Crystals of three elements: volume per atom, density and minimum direct gap

Using PBEsol in ABINIT 10.8.3, we obtained the volume per atom, density and minimum direct gap of 11 crystals of three elements. The table shows them.

| crystal | structure | volume per atom (Å³) | density (g/cm³) | minimum direct gap (eV) |
|---|---|---|---|---|
| LuYO3 | R32 | 13.812 | 7.50 | 4.2 |
| SrHfO3 | Imma | 13.402 | 7.78 | 4.1 |
| MgZnO2 | C2/m | 9.510 | 5.31 | 2.4 |
| SiSnS4 | I-4 | 24.641 | 3.09 | 2.2 |
| ZrGeO4 | R-3m | 10.010 | 6.30 | 2.1 |
| NaYO2 | P6_3/mmc | 16.708 | 3.58 | 2.0 |
| La2MoO6 | P-31m | 14.383 | 6.03 | 1.8 |
| Al2GaP3 | I-4m2 | 20.413 | 2.94 | 1.7 |
| Al2InP3 | I-4m2 | 21.968 | 3.30 | 1.7 |
| GaAlP2 | I-42d | 20.299 | 3.24 | 1.5 |
| CsSnCl3 | cubic perovskite | 33.776 | 3.52 | 0.6 |

For density, SrHfO3 stands at the top with 7.78 g/cm³. Al2GaP3 stands at the bottom with 2.94 g/cm³. Crystals with a larger volume per atom tend to have a lower density. An exception is LuYO3. Its volume per atom of 13.812 Å³ is larger than the 9.510 Å³ of MgZnO2. Its density of 7.50 g/cm³ is higher than the 5.31 g/cm³ of MgZnO2. Heavier atoms make LuYO3 denser than MgZnO2. The mean atomic mass is 62.37 u for LuYO3 and 30.42 u for MgZnO2. This more than offsets the larger volume per atom of LuYO3. On average, the density is 6.08 g/cm³ for the 6 crystals that contain oxygen. For the rest, it is 3.22 g/cm³.